Calculated density and mean nearest-neighbour distance for crystals that contain copper

The density and mean nearest-neighbour distance of 12 crystals that contain copper, calculated at the r2SCAN level with GPAW 26.7.0, are listed in the table. The values of the mean atomic mass are derived from the composition alone and are not results of the calculations.

```
crystal,structure,density (g/cm³),mean nearest-neighbour distance (Å),mean atomic mass (u)
CuAgO,Cmme,6.8,1.93,62.47
NaCu4S4,P-3m1,4.4,2.30,45.05
Cu2HgCl4,I-42m,4.6,2.35,67.07
NbCuBr2F,P2/m,5.4,2.36,67.05
Cu3AsSe4,I-42m,5.6,2.40,72.68
TiNb2CoCu6,P4mm,8.5,2.50,67.39
TiNb2Cu6Pt,P4mm,9.8,2.58,81.00
AlCu3,Cu3Au type,7.4,2.58,54.41
TiTaCuRu,P4mm,11.0,2.65,98.36
MgCuSn,half-Heusler,5.8,2.68,68.85
CsCu2Br3,Cmcm,4.7,2.68,83.29
Cu3Pb,I4/mmm,10.9,2.76,99.46
```

The largest mean nearest-neighbour distance is found for Cu3Pb (2.76 Å), the smallest for CuAgO (1.93 Å). As a general tendency, crystals whose mean nearest-neighbour distance is larger also have a higher mean atomic mass.

One counterexample is found in AlCu3, whose mean nearest-neighbour distance is larger than that of Cu2HgCl4 (2.58 Å against 2.35 Å) while its mean atomic mass is lower (54.41 u against 67.07 u). Similar mean nearest-neighbour distances are obtained for TiTaCuRu and MgCuSn (2.65 Å against 2.68 Å), whereas their mean atomic masses are clearly distinct (98.36 u against 68.85 u).